### Crystals that contain barium: mean nearest-neighbour distance and effective electron mass

The table lists mean nearest-neighbour distance and effective electron mass for 9 crystals that contain barium, calculated with PBE+D3(BJ) in CP2K.

```
crystal     structure  mean nearest-neighbour distance (Å)  electron mass (mₑ)
BaInBO3F2       P-62c                               1.8620               0.514
BaCaMgTeO6      F-43m                               2.1527               0.333
BaCaH4         Pmn2_1                               2.3950               1.027
BaSrCa4F12       C2/m                               2.4043               0.538
BaSrF4         P4/mmm                               2.5937               0.529
BaPbIClF2          Pm                               2.8188               0.772
Ba3Si2       P4_32_12                               2.9988               1.478
K2BaS2          P-3m1                               3.1013               0.320
Ba3Ge2       P4_32_12                               3.1158               0.602
```

The effective electron mass is largest for Ba3Si2 (1.478 mₑ) and smallest for K2BaS2 (0.320 mₑ). No clear relation between effective electron mass and mean nearest-neighbour distance is seen in this table.